Table of elastic constant C12, elastic constant C13 and minimum optical phonon frequency for crystals that contain erbium

The following table covers 8 crystals that contain erbium and gives their elastic constant C12, elastic constant C13 and minimum optical phonon frequency as calculated with SevenNet-0 in SevenNet.

| crystal | structure | C12 (GPa) | C13 (GPa) | min. optical phonon at Γ (cm⁻¹) |
|---|---|---|---|---|
| ErTaS2O2 | R-3m | 203.0 | 73.7 | −148.0 |
| ErVC2 | R-3m | 117.2 | 145.0 | 96.2 |
| ErTaC2 | R-3m | 106.2 | 145.2 | 102.2 |
| ErMnCoSi2 | I-4m2 | 103.2 | 114.2 | 121.1 |
| ErMn2AlAs | I4mm | 89.7 | 61.5 | 91.1 |
| ErNbInC | P6_3mc | 83.8 | 94.5 | 32.6 |
| LaErAsP | R3m | 47.0 | 56.1 | 71.7 |
| LiErAg2 | P4/mmm | 22.3 | 52.2 | 15.7 |

ErTaC2 tops the table in elastic constant C13 with 145.2 GPa. LiErAg2 sits at the bottom with 52.2 GPa. The elastic constant C12 and the elastic constant C13 mostly increase together across the table. The trend fails for ErTaS2O2 against ErTaC2: ErTaS2O2 leads in elastic constant C12 (203.0 GPa against 106.2 GPa), but its elastic constant C13 is lower (73.7 GPa against 145.2 GPa). Crystals that contain carbon, 3 in all, average 128.2 GPa in elastic constant C13, against 71.5 GPa for the remainder. Negative numbers in the frequency column mark imaginary phonon modes, and an imaginary mode indicates that this form of the structure is not stable.